The table below lists the mean nearest-neighbour distance and minimum direct gap of 9 films with (11-20) faces. All values were calculated with PBEsol in GPAW.

| crystal | crystal structure | film | mean nearest-neighbour distance (Å) | minimum direct gap (eV) |
|---|---|---|---|---|
| InBAs2(11-20) | R3m | 5.7 Å | 2.14 | 0.557 |
| In3SbAsP(11-20) | P3m1 | 6.5 Å | 2.61 | 0.562 |
| SnPbSeS(11-20) | R3m | 10.5 Å | 2.68 | 0.693 |
| Cd2HgSeS2(11-20) | P3m1 | 8.4 Å | 2.49 | 1.198 |
| AlAgTe2(11-20) | P3m1 | 8.8 Å | 2.63 | 1.340 |
| AgBiS2(11-20) | R-3m | 4.0 Å | 2.41 | 1.347 |
| Sc2TeSeO(11-20) | R3m | 5.5 Å | 2.32 | 1.422 |
| ZnCdHgTe3(11-20) | P3m1 | 4.5 Å | 2.65 | 1.829 |
| ZnCd2Te2S(11-20) | P3m1 | 4.3 Å | 2.51 | 2.109 |

In this table the mean nearest-neighbour distance and the minimum direct gap show no clear relation to each other. Among these crystals the mean nearest-neighbour distance is largest for SnPbSeS(11-20) and smallest for InBAs2(11-20), with values of 2.68 Å and 2.14 Å.